The table holds 8 gallium interstitials. It lists their maximum shift of a host atom and maximum gap near the Fermi level. The unnamed code was used to compute these with r2SCAN.

```
crystal     crystal structure                                                                        defect  max. shift of a host atom (Å)  max. gap near the Fermi level (eV)
GaSb              zinc blende                                             Ga interstitial, cell of 33 atoms                           0.10                                 0.5
InGaZnO4                  R3m                                             Ga interstitial, cell of 29 atoms                           1.28                                 1.0
Ga3AsN2                Cmc2_1                                             Ga interstitial, cell of 37 atoms                           0.64                                 1.1
Al3Ga2InN6                 Pm                                             Ga interstitial, cell of 25 atoms                           1.37                                 0.8
AlGaO3                     Cc                                             Ga interstitial, cell of 31 atoms                           0.17                                 2.8
Ga2SbAs                 P-4m2                                             Ga interstitial, cell of 33 atoms                           0.15                                 0.3
GaAl3As4                 Amm2                                             Ga interstitial, cell of 65 atoms                           0.16                                 1.3
GaN                  wurtzite  Ga interstitial, +0.75% biaxial strain in the (0001) plane, cell of 37 atoms                           0.22                                 1.3
```

The maximum gap near the Fermi level ranges from 0.3 eV to 2.8 eV. The low end is the Ga interstitial in Ga2SbAs. The high end is the Ga interstitial in AlGaO3. The maximum shift of a host atom does not follow the maximum gap near the Fermi level in any clear way here. The 3 crystals that contain aluminium have a mean maximum gap near the Fermi level of 1.6 eV. The remaining crystals average 0.8 eV.